Calculations with PBE in CP2K supply the density and mean nearest-neighbour distance of 7 crystals of space group I4mm that contain antimony, and these values make up the table below. The mean atomic mass in the table is not a result of the calculations. It follows directly from the chemical formula.

| crystal | mean atomic mass (u) | density (g/cm³) | mean nearest-neighbour distance (Å) |
|---|---|---|---|
| BaPtSb3 | 139.54 | 7.892 | 2.932 |
| SrPtSb3 | 129.60 | 7.580 | 2.867 |
| Ta3NbGe4Bi2Sb2 | 132.31 | 10.784 | 2.806 |
| YAlInSb3 | 99.33 | 5.865 | 2.935 |
| TaSbSe5 | 99.65 | 3.425 | 2.512 |
| TaSbO5 | 54.67 | 4.753 | 1.905 |
| TaNb3Ge4Bi2Sb2 | 117.64 | 9.574 | 2.806 |

On the whole, crystals with a higher density also have a higher mean atomic mass. The tendency does not hold in every case. Compare Ta3NbGe4Bi2Sb2 and BaPtSb3: the former has the higher density (10.784 g/cm³ against 7.892 g/cm³), but its mean atomic mass is lower (132.31 u against 139.54 u). The atoms of BaPtSb3 occupy 29.359 Å³ each, compared with 20.373 Å³ for those of Ta3NbGe4Bi2Sb2. This difference in volume is what makes BaPtSb3 less dense than Ta3NbGe4Bi2Sb2, even though its atoms are heavier on average. The density ranges from 3.425 g/cm³ for TaSbSe5 to 10.784 g/cm³ for Ta3NbGe4Bi2Sb2.